We calculated the maximum instantaneous d-shell moment and quasiparticle mass enhancement of 6 crystals of space group C2/m that contain tin with PBEsol+DMFT in w2dynamics and give the results in the table. The crystal structures were relaxed beforehand with r2SCAN, a different method from the one used for these values. DMFT describes the paramagnet at 600 K. The mean atomic mass needs no calculation of the crystal. It is fixed by the chemical formula.

| crystal | mean atomic mass (u) | max. instantaneous moment of a d shell (μB) | mass enhancement |
|---|---|---|---|
| NiCuAg2Sn4 | 102 | 0.9 | 1.046 |
| NiCuAu2Sn4 | 124 | 0.9 | 1.056 |
| NiCuPd2Sn4 | 101 | 1.0 | 1.075 |
| Co2NiCuSn4 | 89 | 1.4 | 1.315 |
| CoRu5Sn6 | 106 | 1.7 | 2.208 |
| FeRu5Sn6 | 106 | 2.8 | 1.874 |

As a tendency, the crystals with the larger maximum instantaneous d-shell moments are also those with the larger quasiparticle mass enhancements, with some exceptions. One case against the tendency: FeRu5Sn6 has a maximum instantaneous d-shell moment of 2.8 μB and CoRu5Sn6 one of 1.7 μB, but the quasiparticle mass enhancement of FeRu5Sn6 (1.874) is smaller than that of CoRu5Sn6 (2.208). The quasiparticle mass enhancement ranges from 1.046 for NiCuAg2Sn4 up to 2.208 for CoRu5Sn6.